Crystals that contain cadmium: density, effective electron mass and mean nearest-neighbour distance

For 15 crystals that contain cadmium we ran PBEsol calculations in Quantum ESPRESSO. The table shows the resulting density, effective electron mass and mean nearest-neighbour distance.

```json
[
  {"crystal": "ZnCdMo2O8", "structure": "P2", "density (g/cm³)": 5.9, "electron mass (mₑ)": 1.48, "mean nearest-neighbour distance (Å)": 1.87},
  {"crystal": "ZnCd3Se4O12", "structure": "P-1", "density (g/cm³)": 5.8, "electron mass (mₑ)": 0.69, "mean nearest-neighbour distance (Å)": 1.83},
  {"crystal": "Cd2HgF6", "structure": "P-3m1", "density (g/cm³)": 7.4, "electron mass (mₑ)": 0.37, "mean nearest-neighbour distance (Å)": 2.33},
  {"crystal": "Be5CdSe6", "structure": "P3m1", "density (g/cm³)": 4.7, "electron mass (mₑ)": 0.33, "mean nearest-neighbour distance (Å)": 2.25},
  {"crystal": "ZnAl3GaCdO8", "structure": "R3m", "density (g/cm³)": 5.3, "electron mass (mₑ)": 0.30, "mean nearest-neighbour distance (Å)": 1.95},
  {"crystal": "ZnAl2Ga2CdO8", "structure": "Imm2", "density (g/cm³)": 5.6, "electron mass (mₑ)": 0.27, "mean nearest-neighbour distance (Å)": 1.95},
  {"crystal": "Mg2Zn5CdO8", "structure": "P1", "density (g/cm³)": 5.2, "electron mass (mₑ)": 0.19, "mean nearest-neighbour distance (Å)": 1.98},
  {"crystal": "ZnCdSn2O6", "structure": "R3", "density (g/cm³)": 7.0, "electron mass (mₑ)": 0.18, "mean nearest-neighbour distance (Å)": 2.06},
  {"crystal": "CaZn2Cd3S6", "structure": "P3m1", "density (g/cm³)": 4.1, "electron mass (mₑ)": 0.17, "mean nearest-neighbour distance (Å)": 2.44},
  {"crystal": "Mg2ZnCdSe2S2", "structure": "Cmm2", "density (g/cm³)": 3.9, "electron mass (mₑ)": 0.17, "mean nearest-neighbour distance (Å)": 2.43},
  {"crystal": "CdZnS2", "structure": "P3m1", "density (g/cm³)": 4.6, "electron mass (mₑ)": 0.14, "mean nearest-neighbour distance (Å)": 2.37},
  {"crystal": "Be2Cd2TeSe3", "structure": "P3m1", "density (g/cm³)": 5.3, "electron mass (mₑ)": 0.13, "mean nearest-neighbour distance (Å)": 2.38},
  {"crystal": "Zn3CdHgS5", "structure": "R3m", "density (g/cm³)": 5.2, "electron mass (mₑ)": 0.11, "mean nearest-neighbour distance (Å)": 2.36},
  {"crystal": "CdSb2", "structure": "Pna2_1", "density (g/cm³)": 5.6, "electron mass (mₑ)": 0.11, "mean nearest-neighbour distance (Å)": 2.79},
  {"crystal": "Cd5Se2S3", "structure": "R3m", "density (g/cm³)": 5.2, "electron mass (mₑ)": 0.08, "mean nearest-neighbour distance (Å)": 2.55}
]
```

The largest effective electron mass in the table belongs to ZnCdMo2O8 (1.48 mₑ). The smallest effective electron mass belongs to Cd5Se2S3 (0.08 mₑ). If you compare pairs of crystals, the one with the larger mean nearest-neighbour distance mostly has the smaller effective electron mass.

Not every pair follows this. For CaZn2Cd3S6 the mean nearest-neighbour distance is 2.44 Å and the effective electron mass is 0.17 mₑ. For Zn3CdHgS5 they are 2.36 Å and 0.11 mₑ. So the larger mean nearest-neighbour distance here comes with the larger effective electron mass. Taking only the 6 crystals that contain oxygen, the mean effective electron mass comes to 0.52 mₑ. The rest of the table gives 0.18 mₑ.